**Crystals that contain niobium: calculated formation energy, mean nearest-neighbour distance and density**

For 20 crystals that contain niobium, we calculated the formation energy, mean nearest-neighbour distance and density using rSCAN as implemented in VASP, and the results are collected here. The mean atomic mass is not a calculated result but follows directly from the formula.

```
crystal       structure  formation energy (eV/atom)  mean nearest-neighbour distance (Å)  density (g/cm³)  mean atomic mass (u)
Nb3Sb             Pm-3n                       -0.35                                2.726              9.0                 100.1
Ta4NbN5           P-6m2                       -1.36                                2.224             13.6                  88.7
Nb6AlSb            Pm-3                       -0.27                                2.660              8.1                  88.3
Ta2NbC3           P-3m1                       -0.70                                2.226             12.1                  81.8
NbW4MoSi8Ge4       Amm2                       -0.20                                2.623              9.4                  80.0
TaNbN2            P-6m2                       -1.39                                2.224             11.6                  75.5
TaNbCN             P3m1                       -0.86                                2.224             11.2                  75.0
HfNbN2            P-6m2                       -1.64                                2.222             11.3                  74.9
NbSnPb2O6          P4mm                       -1.89                                2.098              8.4                  72.2
TaNb2N3             R32                       -1.31                                2.229             10.3                  68.1
Nb2GeC         P6_3/mmc                       -0.60                                2.345              7.8                  67.6
Sr2NbPbO6        P4/mmm                       -2.49                                2.223              6.4                  57.1
Rb2NbBiO6         Fm-3m                       -1.92                                2.208              6.7                  56.9
Sr2HfNbO6        P4/mmm                       -3.36                                2.209              6.6                  54.3
Rb2TaNbO6         Fm-3m                       -2.74                                2.187              6.8                  54.1
Ba2ScNbO6        P4/mmm                       -3.35                                2.182              6.0                  50.9
NbAl10W            P312                       -0.22                                2.749              4.9                  45.5
ZrTi2NbSi8         Pmm2                       -0.53                                2.516              4.7                  42.0
Rb2NbVO6          Fm-3m                       -2.39                                2.108              5.5                  41.1
NbAl5            P6_322                       -0.24                                2.782              3.9                  38.0
```

Crystals with a higher formation energy tend to have a larger mean nearest-neighbour distance as well. An exception appears for NbSnPb2O6 and Sr2HfNbO6, where NbSnPb2O6 has the higher formation energy (-1.89 eV/atom against -3.36 eV/atom) but a smaller mean nearest-neighbour distance (2.098 Å against 2.209 Å). At the two ends of the mean nearest-neighbour distance range sit NbAl5, with 2.782 Å, and NbSnPb2O6, with 2.098 Å.